## Table of volume per atom and formation energy for crystals that contain nitrogen

For 18 crystals that contain nitrogen, the volume per atom and formation energy were calculated with PW91 using SIESTA, and the results are collected in the following table.

| crystal | volume per atom (Å³) | formation energy (eV/atom) |
|---|---|---|
| Hf4Ti2CN5 (P-3m1) | 11.31 | −1.6949 |
| Y2Al3In3N8 (R-3m) | 11.88 | −0.8030 |
| Ti3VC2N2 (Cm) | 9.68 | −1.3633 |
| Zr4AlN3 (P6_3/mmc) | 14.38 | −1.6469 |
| ZrHfCN (P2/m) | 12.47 | −1.5691 |
| Ti4CN3 (P4/mmm) | 9.77 | −1.7995 |
| TiNbCN (R3m) | 10.57 | −1.2633 |
| YIn3N4 (Cmmm) | 13.72 | −0.4418 |
| MoN (P-62m) | 10.99 | −0.4789 |
| ZrTiN2 (P-6m2) | 10.96 | −1.8799 |
| Sc5Al2N7 (I-4m2) | 13.45 | −1.7566 |
| Li2MnN2 (P-3m1) | 8.67 | −0.6695 |
| YGaN2 (R-3m) | 12.33 | −0.9929 |
| Sc5Sb2N7 (I-4m2) | 16.09 | −1.0792 |
| TaMoN2 (P-6) | 11.32 | −0.9044 |
| TaCrN2 (P-6) | 10.38 | −0.9054 |
| AlIn2BN4 (I-4) | 11.56 | −0.6237 |
| InN (zinc blende) | 16.48 | −0.0499 |

For the crystals listed, the formation energy and the volume per atom appear to vary independently of each other. Grouping the table shows a difference in volume per atom: a mean of 10.46 Å³ for the 5 crystals that contain titanium, and 12.59 Å³ for the rest. The values of volume per atom span the interval between Li2MnN2, at 8.67 Å³, and InN, at 16.48 Å³.